## Calculated band gaps of crystals that contain germanium

For 7 crystals that contain germanium, the table gives band gaps as calculated with GLLB-SC in GPAW. All structures come from an earlier relaxation with r2SCAN, a different method. The mean atomic mass is not a result of the calculations but follows directly from the formula.

\begin{tabular}{lrr}
\hline
crystal & mean atomic mass (u) & band gap (eV) \\
\hline
Ge2Bi2Te5 (Cm) & 133.5 & 0.580 \\
SiGe2Sn (I-42d) & 73.0 & 0.745 \\
Ge2SnTe3 (Cm) & 107.8 & 0.801 \\
Si7Ge (Amm2) & 33.7 & 0.870 \\
Si2Ge (Imm2) & 42.9 & 0.947 \\
Si7Ge (Cm) & 33.7 & 0.989 \\
Ga2GeS (I-42d) & 61.0 & 1.439 \\
\hline
\end{tabular}

As a rule, a larger band gap goes with a lower mean atomic mass in this table. Ga2GeS runs against this: its band gap is larger than that of Si7Ge (Amm2) (1.439 eV against 0.870 eV), yet its mean atomic mass, 61.0 u, is higher than the 33.7 u of Si7Ge (Amm2). At the top of the range, Ga2GeS reaches a band gap of 1.439 eV. At the bottom stands Ge2Bi2Te5 with 0.580 eV.